**Sheets that contain selenium compared by density of states near the Fermi level and work function**

Using VASP, the density of states near the Fermi level and work function of 12 sheets that contain selenium were calculated with LDA. The results are set out in the table below. All structures had first been relaxed with PBE+D3(BJ), and the calculations were then done on them.

| crystal | form | DOS within 0.2 eV of the Fermi level (states/eV per atom) | work function (eV) |
|---|---|---|---|
| NbMoSe4 | 3 layers | 0.613 | 5.82 |
| TaSnSe4 | 2 layers | 0.412 | 5.58 |
| ZrSnSe4 | 2 layers | 0.247 | 6.07 |
| ReSeS | 2 layers | 0.609 | 4.49 |
| Hf3TiSe8 | single layer | 0.118 | 5.51 |
| TaSnSe2S2 | 2 layers | 0.410 | 5.71 |
| NbWSe4 | 3 layers | 0.520 | 5.72 |
| Nb4FeSe8 | single layer | 0.449 | 5.66 |
| GeSnSe4 | 2 layers | 0.150 | 5.91 |
| NbSe2 | turned 180°, Se over Se | 0.896 | 5.82 |
| PtSe2 | 5 layers | 0.223 | 5.06 |
| TiTaSe2S2 | 2 layers | 0.458 | 5.37 |

No crystal in the table exceeds ZrSnSe4 in work function, which reaches 6.07 eV there, and none falls below ReSeS, at 4.49 eV. Ordering the crystals by work function does not bring any evident order to their density of states near the Fermi level. Among the crystals listed, 3 contain sulfur. Their work function averages 5.19 eV, compared with 5.68 eV for the others.